**Crystals of space group Pm-3n: formation energy and lattice parameter a**

The table lists the formation energy and lattice parameter a of 9 crystals of space group Pm-3n. All values were calculated with r2SCAN in GPAW.

| crystal | formation energy (eV/atom) | a (Å) |
|---|---|---|
| Cr3Si | −0.135 | 4.4873 |
| V3Ir | −0.553 | 4.7725 |
| AlMo3 | −0.262 | 4.9499 |
| PtMo3 | −0.103 | 4.9897 |
| Ta3Ge | −0.193 | 5.1520 |
| Nb3Pt | −0.449 | 5.1720 |
| Nb3Sb | −0.369 | 5.2788 |
| Ta3Sn | −0.082 | 5.2994 |
| Nb3Sn | −0.227 | 5.3027 |

The lattice parameter a and the formation energy show no clear relation in this table. The lattice parameter a of Nb3Sb (5.2788 Å) is close to that of Ta3Sn (5.2994 Å). Their formation energy, however, differs clearly, at −0.369 eV/atom against −0.082 eV/atom.